## Band gaps across crystals that contain tantalum

This table covers 10 crystals that contain tantalum. Their band gaps were calculated in VASP at the PBE0 level. Structural relaxation was done separately, with PBEsol. The mean atomic mass column is taken from the formulas rather than computed.

| crystal | band gap (eV) | mean atomic mass (u) |
|---|---|---|
| TaNbSb2 (Imm2) | 0.0 | 129 |
| Ta2Sn2O7 (Fd-3m) | 3.0 | 65 |
| YTaO4 (I-4m2) | 4.8 | 56 |
| Ca3Ta4SnO14 (R-3m) | 2.9 | 54 |
| ScTaO4 (P-4m2) | 4.8 | 48 |
| TaVSb2O10 (Cm) | 3.2 | 45 |
| TaNbVSbO10 (Pm) | 3.4 | 43 |
| LiTaGeO5 (C2/c) | 6.2 | 43 |
| Li2TaNbO6 (C2) | 6.1 | 38 |
| Li2TaNbO6 (C2/m) | 6.1 | 38 |

As the band gap rises, the mean atomic mass mostly drops, though not in every case. Compare YTaO4 and TaVSb2O10: YTaO4 has the larger band gap, 4.8 eV against 3.2 eV, yet its mean atomic mass of 56 u is higher than the 45 u found for TaVSb2O10.